The Poisson's ratio, maximum zone-centre phonon frequency without LO shift and shear modulus of crystals of space group P-3m1

We calculated the Poisson's ratio, maximum zone-centre phonon frequency without LO shift and shear modulus of 12 crystals of space group P-3m1. The method was PBE, and the program was VASP. The results fill the table below.

| crystal | Poisson's ratio | max. phonon at Γ, no LO shift (cm⁻¹) | shear modulus (GPa) |
|---|---|---|---|
| CdPb2Te3 | 0.3273 | 113.20 | 16 |
| ZnPtSn2 | 0.3657 | 204.62 | 21 |
| Na3ICl2 | 0.2611 | 211.49 | 12 |
| BaCd2P2 | 0.2397 | 244.42 | 32 |
| MnCdS2 | 0.3735 | 258.49 | 21 |
| BaMg2As2 | 0.2059 | 262.52 | 33 |
| AlAgTe2 | 0.4048 | 263.32 | 11 |
| Mg2SnSe3 | 0.2633 | 287.60 | 32 |
| Ga2O3 | 0.3722 | 516.52 | 14 |
| CsAu3O2 | 0.3928 | 527.53 | 2 |
| AlGa2N3 | 0.2191 | 673.60 | 155 |
| ScGaCu2O4 | 0.3424 | 713.33 | 49 |

AlGa2N3 has the highest shear modulus in the table, at 155 GPa. CsAu3O2 has the lowest, at 2 GPa. Sort the crystals by shear modulus, and the Poisson's ratio mostly falls as you go. Not every crystal fits. ZnPtSn2 has a higher shear modulus than Na3ICl2, 21 GPa against 12 GPa. Yet its Poisson's ratio is higher, 0.3657 against 0.2611. 3 crystals in the table contain gallium. Their mean shear modulus is 73 GPa. For the rest, it is 20 GPa.